# Crystals of space group P-6m2: calculated elastic constant C13, longitudinal speed of sound and Debye temperature

For 7 crystals of space group P-6m2, the elastic constant C13, longitudinal speed of sound and Debye temperature were calculated with LDA in VASP 6.6.1. The values are collected in the following table.

| crystal | C13 (GPa) | longitudinal speed of sound (km/s) | elastic Debye temperature (K) |
|---|---|---|---|
| Sc2AlGaO6 | 156 | 8.8 | 714.9 |
| Al6NiRu | 53 | 6.6 | 428.6 |
| NaTaSeS | 44 | 4.6 | 340.7 |
| NaNbSeS | 43 | 5.4 | 394.9 |
| CsBa2PCl2 | 18 | 3.4 | 184.8 |
| CsBa2PBr2 | 18 | 3.2 | 169.2 |
| CsBa2PI2 | 17 | 3.0 | 155.4 |

Among these crystals, Sc2AlGaO6 has the highest elastic constant C13, at 156 GPa, and CsBa2PI2 the lowest, at 17 GPa. The elastic constant C13 and the longitudinal speed of sound tend to rise together: where the elastic constant C13 is higher, the longitudinal speed of sound is mostly higher too. The trend does not hold for NaTaSeS and NaNbSeS. Although the elastic constant C13 of NaTaSeS is higher, at 44 GPa compared with 43 GPa, its longitudinal speed of sound is lower: 4.6 km/s against 5.4 km/s. Splitting the table by whether the crystals contain phosphorus gives a mean elastic constant C13 of 18 GPa for those 3 and 74 GPa for the rest.